The table below lists the work function and density of states near the Fermi level of 8 films that contain boron, calculated with LDA in Quantum ESPRESSO 7.5.

| crystal | crystal structure | film | work function (eV) | DOS within 0.2 eV of the Fermi level (states/eV per atom) |
|---|---|---|---|---|
| Zr2NbB6(11-20) | – | 9 Å, Nb at the surface | 5.1 | 0.3 |
| Re2B(101) | I4/mcm | 7.0 Å | 4.9 | 0.6 |
| Zr2TiB6(11-20) | – | 9 Å, Ti at the surface | 4.8 | 0.5 |
| Zr2HfB6(11-20) | – | 9 Å, Hf at the surface | 4.5 | 0.5 |
| ZrB2(11-20) | – | 9 Å, Zr at the surface | 4.2 | 0.4 |
| TiB(001) | Pnma | 4.5 Å | 4.1 | 1.0 |
| YB4(100) | P4/mbm | 14.0 Å | 4.0 | 0.2 |
| Ta2Nb2BC(10-10) | P-3m1 | 8.1 Å | 3.7 | 0.8 |

The work function ranges from 3.7 eV for Ta2Nb2BC(10-10) to 5.1 eV for Zr2NbB6(11-20). Knowing the work function of one of these crystals doesn't tell you much about its density of states near the Fermi level. If you separate the 4 crystals that contain zirconium from the others, the mean work function comes to 4.7 eV for them and 4.2 eV for the rest.